### Volume per atom and density of crystals that contain yttrium

I calculated volume per atom and density for 10 crystals that contain yttrium with PBE, using GPAW. The results are collected in the table below. The mean atomic mass is given by the formula and was not part of the calculations.

```
crystal,structure,volume per atom (Å³),mean atomic mass (u),density (g/cm³)
LuYAu2Bi4,P4mm,26.29,186.72,11.8
Y2InTl5,I4/mmm,26.70,164.32,10.2
Y4InPd4Bi,P4/m,22.71,110.51,8.1
YTaGe2O8,I-4m2,12.27,45.26,6.1
YAlNi,P-62m,18.25,58.19,5.3
YInP2,R-3m,22.05,66.42,5.0
YSc5N6,C2/m,12.01,33.14,4.6
YVSe2O2,P-4m2,20.43,54.96,4.5
Y3Al2,P4_2/mnm,25.90,64.14,4.1
YScF6,P-3m1,13.59,30.98,3.8
```

I find the largest volume per atom for Y2InTl5 (26.70 Å³) and the smallest for YSc5N6 (12.01 Å³). On the whole, a higher mean atomic mass goes with a larger volume per atom in this table. LuYAu2Bi4 and Y2InTl5 are an exception. LuYAu2Bi4 has the higher mean atomic mass (186.72 u against 164.32 u). Yet its volume per atom is smaller, at 26.29 Å³ against 26.70 Å³. The densities here are likely slightly too low, since PBE usually gives volumes slightly larger than measured.